## Computed band gaps for crystals that contain chlorine

Calculated values of band gaps for 6 crystals that contain chlorine are collected in the table. The calculations used G0W0@LDA in ABINIT 10.8.3. All structures come from an earlier relaxation with PBE+D3(BJ), a different method. Unlike the other columns, the mean atomic mass comes from the formula, not from the calculations.

| crystal | structure | mean atomic mass (u) | band gap (eV) |
|---|---|---|---|
| CdCl2 | P-4m2 | 61.1 | 5.2 |
| CdBrCl | Pmm2 | 75.9 | 4.3 |
| MgHgCl4 | P-4m2 | 61.1 | 4.2 |
| LiICl2 | R-3m | 51.2 | 3.8 |
| LiAlCl4 | P-4m2 | 29.3 | 3.6 |
| BiTeCl | P6_3mc | 124.0 | 1.7 |

At the top of the range, CdCl2 reaches a band gap of 5.2 eV. At the bottom stands BiTeCl with 1.7 eV. In this table the mean atomic mass and the band gap show no clear relation.